## Net spin moment per atom outside the frozen 4f shells, volume per atom and formation energy of crystals of four elements

The table below lists the net spin moment per atom outside the frozen 4f shells, volume per atom and formation energy of 9 crystals of four elements. I calculate all values with PBE in VASP 6.6.1.

| crystal | structure | net moment per atom, without frozen 4f (μB) | volume per atom (Å³) | formation energy (eV/atom) |
|---|---|---|---|---|
| Nd2MnIr3Si4 | P-4m2 | 0.00 | 17.11 | −0.933 |
| HoVB3C | Pbam | 0.00 | 9.57 | −0.569 |
| DyInNi3Cu2 | R-3m | 0.00 | 14.87 | −0.288 |
| HoMn2Cd6Fe4 | Immm | 0.00 | 17.69 | 0.169 |
| Dy4VFe3Sn7 | Pmm2 | 0.05 | 22.68 | −0.251 |
| Pr2V3Cu9P7 | Pm | 0.08 | 14.31 | −0.493 |
| Nd3GaCoSe7 | P6_3 | 0.08 | 24.79 | −1.584 |
| DyCo2AsP | Cmcm | 0.23 | 15.85 | −0.692 |
| Dy3Fe6Co5B4 | P6/mmm | 0.78 | 12.15 | −0.332 |

I see no clear relation between the net spin moment per atom outside the frozen 4f shells and the formation energy in this table. The crystals that contain iron (3 of them) have a mean formation energy of −0.138 eV/atom, the others one of −0.760 eV/atom. The formation energy ranges from −1.584 eV/atom for Nd3GaCoSe7 up to 0.169 eV/atom for HoMn2Cd6Fe4.